# Data on crystals that contain palladium: formation energy and net spin moment per atom

Calculations with PBE in SIESTA 5.4.2 provided the formation energy and net spin moment per atom for the 12 crystals that contain palladium in the following table. Mean atomic masses were obtained from the formulas, not from the calculations.

| crystal | structure | formation energy (eV/atom) | net moment per atom (μB) | mean atomic mass (u) |
|---|---|---|---|---|
| NiPdPt2 | Pmmm | -0.040 | 0.433 | 138.82 |
| Ni2PdPt | Pmm2 | -0.013 | 0.574 | 104.72 |
| CoPd | Imma | 0.102 | 1.099 | 82.68 |
| FePd | R-3m | -0.006 | 1.636 | 81.13 |
| Fe3Pd2 | P4/mmm | -0.047 | 1.869 | 76.08 |
| Co2Pd | CdI2 type | 0.073 | 1.274 | 74.76 |
| CoNiPd | P3m1 | 0.072 | 0.945 | 74.68 |
| FeCoPd | Pmm2 | -0.015 | 1.677 | 73.73 |
| FeNiCuPd | Pmm2 | 0.009 | 1.042 | 71.13 |
| Co2NiPd | Cmmm | 0.083 | 1.165 | 70.74 |
| CoNi2Pd | C2/m | 0.055 | 0.877 | 70.68 |
| Co3Pd3Si2Ge | P-6 | -0.387 | 0.258 | 69.43 |

The formation energy and the net spin moment per atom show no clear relation in this table.